# Density of states near the Fermi level and work function for a set of films with (010) faces

Below are the density of states near the Fermi level and work function of 12 films with (010) faces. The values are results of PBEsol calculations carried out with CP2K 2026.2. The geometries were taken from earlier relaxations with r2SCAN.

```json
[
  {"crystal": "TaWMo3(010)", "crystal structure": "Cm", "film": "4.5 Å", "DOS within 0.2 eV of the Fermi level (states/eV per atom)": 1.12, "work function (eV)": 4.5},
  {"crystal": "TiMo3N2(010)", "crystal structure": "Imm2", "film": "4.2 Å", "DOS within 0.2 eV of the Fermi level (states/eV per atom)": 0.68, "work function (eV)": 3.7},
  {"crystal": "ZrHf2TiN4(010)", "crystal structure": "C2/m", "film": "4.7 Å", "DOS within 0.2 eV of the Fermi level (states/eV per atom)": 0.48, "work function (eV)": 3.4},
  {"crystal": "Ta2MoCN2(010)", "crystal structure": "Amm2", "film": "4.5 Å", "DOS within 0.2 eV of the Fermi level (states/eV per atom)": 0.92, "work function (eV)": 4.5},
  {"crystal": "NbWMo(010)", "crystal structure": "Fmm2", "film": "6.8 Å", "DOS within 0.2 eV of the Fermi level (states/eV per atom)": 1.05, "work function (eV)": 4.9},
  {"crystal": "PdIrGe2(010)", "crystal structure": "Pmc2_1", "film": "12.4 Å", "DOS within 0.2 eV of the Fermi level (states/eV per atom)": 0.23, "work function (eV)": 4.5},
  {"crystal": "ZrHfTiN3(010)", "crystal structure": "Imm2", "film": "4.4 Å", "DOS within 0.2 eV of the Fermi level (states/eV per atom)": 0.51, "work function (eV)": 2.6},
  {"crystal": "Hf2NbVN4(010)", "crystal structure": "Cm", "film": "7.8 Å", "DOS within 0.2 eV of the Fermi level (states/eV per atom)": 0.43, "work function (eV)": 3.6},
  {"crystal": "BaN2(010)", "crystal structure": "C2/c", "film": "8.7 Å", "DOS within 0.2 eV of the Fermi level (states/eV per atom)": 0.54, "work function (eV)": 1.8},
  {"crystal": "Pd5PtSi3(010)", "crystal structure": "Amm2", "film": "22.2 Å", "DOS within 0.2 eV of the Fermi level (states/eV per atom)": 0.22, "work function (eV)": 4.8},
  {"crystal": "Hf4CN3(010)", "crystal structure": "C2/m", "film": "6.4 Å", "DOS within 0.2 eV of the Fermi level (states/eV per atom)": 0.47, "work function (eV)": 3.5},
  {"crystal": "Ta2NbCN2(010)", "crystal structure": "Amm2", "film": "9.2 Å", "DOS within 0.2 eV of the Fermi level (states/eV per atom)": 0.50, "work function (eV)": 4.7}
]
```

Comparing the density of states near the Fermi level with the work function for these crystals gives no clear relation. The 8 crystals that contain nitrogen have a mean work function of 3.5 eV. For the others, the mean is 4.7 eV.